Density, band gap and lattice parameter a of crystals with the cubic perovskite structure

I ran TPSS calculations in VASP for 8 crystals with the cubic perovskite structure, and the table gives the resulting density, band gap and lattice parameter a. Unlike the other columns, the mean atomic mass came from the formula alone.

```
crystal,density (g/cm³),band gap (eV),mean atomic mass (u),a (Å)
CrPbO3,8.98,0.000,61.44,3.84
CaTiO3,3.88,1.956,27.19,3.88
BaTiO3,5.98,1.789,46.64,4.02
ZrSnO3,5.97,1.746,51.59,4.15
SrZrO3,5.22,3.430,45.37,4.16
KCdF3,3.93,3.336,41.70,4.45
RbGeBr3,3.83,0.754,79.56,5.57
CsSnI3,4.20,0.580,126.46,6.30
```

Crystals with a larger band gap mostly had a lower mean atomic mass. One exception was SrZrO3: its band gap was larger than that of CaTiO3 (3.430 eV against 1.956 eV), yet its mean atomic mass was higher (45.37 u against 27.19 u). SrZrO3 had the largest band gap in the table (3.430 eV), and CrPbO3 had the smallest band gap (0.000 eV).